Table of distance to the site's neighbours and change in volume per atom for scandium-doped crystals that contain oxygen

For 11 scandium-doped crystals that contain oxygen, we calculated the distance to the site's neighbours and change in volume per atom with SevenNet-0, using SevenNet. The results are collected in the table below.

```
crystal,crystal structure,defect,mean distance to neighbours (Å),change in volume (%)
SrAu2O4,I4_1/a,"Sc-doped, cell of 28 atoms",2.35,-5.4
CaTiSiO5,C2/c,"Sc-doped, cell of 32 atoms",2.31,-1.5
LaLuO3,P3m1,"Sc-doped, cell of 30 atoms",2.06,-0.4
HfO2,P2_1/c,"Sc-doped, cell of 24 atoms",2.19,0.1
MgTi2MnO6,R3,"Sc-doped, cell of 40 atoms",2.11,0.6
ZrHfO4,Cmmm,"Sc-doped, cell of 24 atoms",2.14,0.6
IrWO4,Cmmm,"Sc-doped, cell of 24 atoms",2.12,0.7
IrO2,P4_2/mnm,"Sc-doped, cell of 24 atoms",2.07,1.5
HfTi3O8,C222,"Sc-doped, cell of 36 atoms",2.10,1.5
BaSr2Ti3O9,P-3m1,"Sc-doped, cell of 30 atoms",2.08,2.7
LaAlO3,R-3c,"Sc-doped, cell of 40 atoms",2.06,2.8
```

Crystals with a larger change in volume per atom mostly show a smaller distance to the site's neighbours, although not every pair need follow this. One exception is given by Sc-doped IrWO4 and Sc-doped LaLuO3: the change in volume per atom is larger for Sc-doped IrWO4 (0.7 %) than for Sc-doped LaLuO3 (-0.4 %), while the distance to the site's neighbours is larger for Sc-doped IrWO4 (2.12 Å) than for Sc-doped LaLuO3 (2.06 Å).